The table lists the Young's modulus, longitudinal speed of sound and density of states near the Fermi level of 16 crystals that contain rhodium. All values were calculated with PBEsol in the unnamed code.

```
crystal         structure  Young's modulus (GPa)  longitudinal speed of sound (km/s)  DOS within 0.2 eV of the Fermi level (states/eV per atom)
In3Rh2              P-3m1                  127.8                                 4.5                                                       0.64
Pt5Rh3             I4/mmm                  293.9                                 4.9                                                       1.75
Cu7Rh               Fm-3m                  157.7                                 5.2                                                       0.47
PtRhSi       half-Heusler                  227.2                                 5.3                                                       0.32
CaRh2O6             P-31m                  111.4                                 5.6                                                       0.82
CuRh3               P-6m2                  277.5                                 5.8                                                       1.43
MnCoRhGe            F-43m                  214.3                                 5.8                                                       0.28
NbCuRhRu             P4mm                  240.0                                 5.8                                                       0.42
Al2CuRh              C2/m                  158.1                                 5.9                                                       0.35
Al5RhWMo           P4/mmm                  179.6                                 5.9                                                       0.72
AlRhRuW              P4mm                  341.9                                 5.9                                                       0.59
Zr3Al3Cu2Rh         P-62m                  175.9                                 6.0                                                       0.80
AlCuRh2              Pmm2                  237.9                                 6.0                                                       0.56
TiNbRhMo            F-43m                  252.6                                 6.2                                                       0.51
Al4CoNi2Rh           Pmmm                  218.3                                 6.7                                                       0.51
Al2RhRu            P4/mmm                  309.6                                 6.8                                                       0.41
```

The highest density of states near the Fermi level in the table belongs to Pt5Rh3 (1.75 states/eV per atom). The lowest density of states near the Fermi level belongs to MnCoRhGe (0.28 states/eV per atom). Here, knowing the density of states near the Fermi level says little about the longitudinal speed of sound.